## Crystals of space group I4/mcm: formation energy and maximum atomic spin moment

For 18 crystals of space group I4/mcm, the formation energy and maximum atomic spin moment are given in the following table. The values were obtained from calculations with PBE in VASP 6.6.1.

```
crystal      formation energy (eV/atom)  max. spin moment of an atom (μB)
Li4MnSb2                          -0.07                               3.6
MnCo4SiB2                         -0.35                               2.5
BaFe4Sn2                          -0.01                               2.4
Mn4CoSiB2                         -0.37                               2.2
LaCr4Fe5Ge4                       -0.11                               1.9
Co2Cu                              0.39                               1.7
Nb9Fe2Co2Si                       -0.20                               1.6
V4FeSiC2                          -0.39                               1.6
Mn2CrSiC                          -0.21                               1.4
LaCo9Ge4                          -0.27                               1.2
V4OsSb2                           -0.02                               0.7
KGa2Ni4                           -0.08                               0.0
Ti5MnBi2                          -0.18                               0.0
LaCr9Si4                          -0.21                               0.0
KNi4Pb2                            0.14                               0.0
Ca5Ni2Ag                          -0.19                               0.0
LiNiSi4                           -0.09                               0.0
LuNi9Si4                          -0.56                               0.0
```

In this table, maximum atomic spin moment and formation energy are not related in any clear way. For the 5 crystals that contain nickel, the maximum atomic spin moment averages 0.0 μB. The remaining crystals average 1.6 μB.

Calculations of this kind do not show whether all of these crystals can be made. Some of them exist only on paper.